## Substitution energy and change in volume per atom for nickel-doped crystals

For 12 nickel-doped crystals, the table lists substitution energy and change in volume per atom as calculated at the HSE06 level in the unnamed plane-wave code.

| crystal | crystal structure | defect | substitution energy (eV) | change in volume (%) |
|---|---|---|---|---|
| Cu4Pd | C2/m | Ni-doped, cell of 30 atoms | 0.9 | -1.3 |
| AlPd | CsCl type | Ni-doped, cell of 32 atoms | 0.8 | -1.0 |
| Hf4Co7Ge6 | Im-3m | Ni-doped, cell of 34 atoms | -0.4 | 0.5 |
| CuPt7 | Fm-3m | Ni-doped, cell of 32 atoms | 0.2 | -0.9 |
| Cu3AsS4 | Pmn2_1 | Ni-doped, cell of 32 atoms | 1.1 | -1.0 |
| NbAl3 | I4/mmm | Ni-doped, cell of 36 atoms | 1.5 | -0.5 |
| CoSi2 | fluorite | Ni-doped, cell of 48 atoms | 1.7 | 0.0 |
| In7Pd3 | Im-3m | Ni-doped, cell of 40 atoms | 1.1 | -0.8 |
| Ti10Si3Ge3 | P-62m | Ni-doped, cell of 32 atoms | 2.1 | -0.3 |
| In | I4/mmm | Ni-doped, cell of 32 atoms | 0.5 | -1.4 |
| Sb | R-3m | Ni-doped, cell of 32 atoms | 1.2 | -3.4 |
| TiCoSi | P-62m | Ni-doped, cell of 27 atoms | -0.5 | 0.3 |

For these crystals, substitution energy and change in volume per atom appear unrelated. Of all entries, Ni-doped Ti10Si3Ge3 shows the highest substitution energy (2.1 eV) and Ni-doped TiCoSi the lowest (-0.5 eV). All defects here are neutral. Their energies refer to atoms exchanged with the pure elements.